The following table contains the mean nearest-neighbour distance, density and shear modulus of 14 elemental crystals. These values were obtained by calculation with MACE-MPA-0, run in MACE 0.3.16.

| crystal | structure | mean nearest-neighbour distance (Å) | density (g/cm³) | shear modulus (GPa) |
|---|---|---|---|---|
| Sr | fcc | 4.26 | 2.655 | 8 |
| Sr | bcc | 4.13 | 2.687 | 4 |
| Pm | fcc | 3.66 | 6.962 | 22 |
| Y | fcc | 3.58 | 4.555 | 22 |
| Mg | hcp | 3.18 | 1.774 | 19 |
| Li | fcc | 3.05 | 0.576 | 4 |
| Sc | P6/mmm | 3.04 | 3.089 | 26 |
| Ag | hcp | 2.94 | 9.937 | 28 |
| Al | hcp | 2.83 | 2.722 | 19 |
| Tc | fcc | 2.75 | 11.068 | 81 |
| Cu | hcp | 2.57 | 8.761 | 46 |
| Co | fcc | 2.49 | 8.977 | 106 |
| Co | hcp | 2.48 | 9.004 | 93 |
| C | Ia-3 | 1.46 | 3.635 | 523 |

On the whole, where the mean nearest-neighbour distance was larger, the shear modulus was lower. Compared with Li, Pm had a larger mean nearest-neighbour distance, 3.66 Å against 3.05 Å, and yet a higher shear modulus, 22 GPa against 4 GPa, contrary to the tendency.